# Calculated band gap and minimum optical phonon frequency of crystals that contain magnesium

For 6 crystals that contain magnesium, the band gap and minimum optical phonon frequency were calculated with SG4 using VASP 6.6.1, and the results are collected in the table below.

| crystal | structure | band gap (eV) | min. optical phonon at Γ (cm⁻¹) |
|---|---|---|---|
| Mg5ZnTe6 | P-31m | 0.00 | 42.3 |
| Ba2MgO3 | P-3m1 | 2.00 | 43.2 |
| MgCdSeS | Pmm2 | 1.61 | 60.6 |
| MgHfN2 | I4_1/amd | 0.68 | 136.4 |
| Ca2MgO3 | P-3m1 | 3.91 | 162.8 |
| MgGeN2 | I-42d | 2.58 | 248.8 |

On the whole, the minimum optical phonon frequency tends to rise with the band gap. Compare Ba2MgO3 with MgHfN2: the former has the larger band gap, at 2.00 eV against 0.68 eV, but its minimum optical phonon frequency of 43.2 cm⁻¹ is lower than the 136.4 cm⁻¹ of MgHfN2. Ca2MgO3 tops the table for band gap with 3.91 eV, while Mg5ZnTe6 comes last with 0.00 eV.